### Calculated band gap, density, formation energy and mean nearest-neighbour distance of crystals of space group C2/m that contain oxygen

This table lists 7 crystals of space group C2/m that contain oxygen with their band gap, density, formation energy and mean nearest-neighbour distance. All values were calculated with PBE in the unnamed plane-wave code.

| crystal | band gap (eV) | density (g/cm³) | formation energy (eV/atom) | mean nearest-neighbour distance (Å) |
|---|---|---|---|---|
| Hf5P5O2 | 0.000 | 8.9 | -1.52 | 2.36 |
| HfRuSn2O6 | 0.000 | 7.7 | -1.64 | 2.10 |
| MgZnO2 | 2.049 | 5.1 | -1.98 | 2.13 |
| MgSnO3 | 1.996 | 5.2 | -2.00 | 2.02 |
| Zr2N2O | 1.815 | 6.1 | -2.06 | 2.15 |
| AlInO3 | 2.340 | 5.2 | -2.24 | 1.85 |
| Nb2VWO8 | 0.000 | 6.6 | -2.31 | 1.99 |

A larger band gap usually comes with a lower density in this table, with some exceptions. Not every pair follows this. AlInO3 has a larger band gap than MgZnO2, 2.340 eV against 2.049 eV, yet its density is higher: 5.2 g/cm³ against 5.1 g/cm³.

Compared with measurements, band gaps from PBE are usually too small.